Calculated surface energy and density of states near the Fermi level of films that contain zirconium

For 7 films that contain zirconium, the surface energy and density of states near the Fermi level were calculated with PBEsol using SIESTA, and the results are collected in the table below.

<table>
<tr><th>crystal</th><th>crystal structure</th><th>film</th><th>surface energy (J/m²)</th><th>DOS within 0.2 eV of the Fermi level (states/eV per atom)</th></tr>
<tr><td>ZrTiN2(010)</td><td>Pmmn</td><td>6.6 Å</td><td>1.571</td><td>0.4</td></tr>
<tr><td>Zr4CrN5(010)</td><td>Immm</td><td>9.0 Å</td><td>1.511</td><td>0.3</td></tr>
<tr><td>Zr2Au(101)</td><td>I4/mmm</td><td>12.6 Å</td><td>2.157</td><td>0.8</td></tr>
<tr><td>Zr2CN(100)</td><td>P4/nmm</td><td>6.5 Å</td><td>3.394</td><td>0.5</td></tr>
<tr><td>ZrCd2(110)</td><td>I4/mmm</td><td>11.0 Å</td><td>1.492</td><td>0.8</td></tr>
<tr><td>ZrTiSi2(010)</td><td>P2_1/m</td><td>7.4 Å</td><td>2.147</td><td>0.6</td></tr>
<tr><td>ZrMoN2(11-20)</td><td>P-6m2</td><td>8.8 Å</td><td>2.437</td><td>0.5</td></tr>
</table>

There is no evident relation in this table between the density of states near the Fermi level of a crystal and its surface energy. Among these crystals, the surface energy is highest for Zr2CN(100) (3.394 J/m²) and lowest for ZrCd2(110) (1.492 J/m²).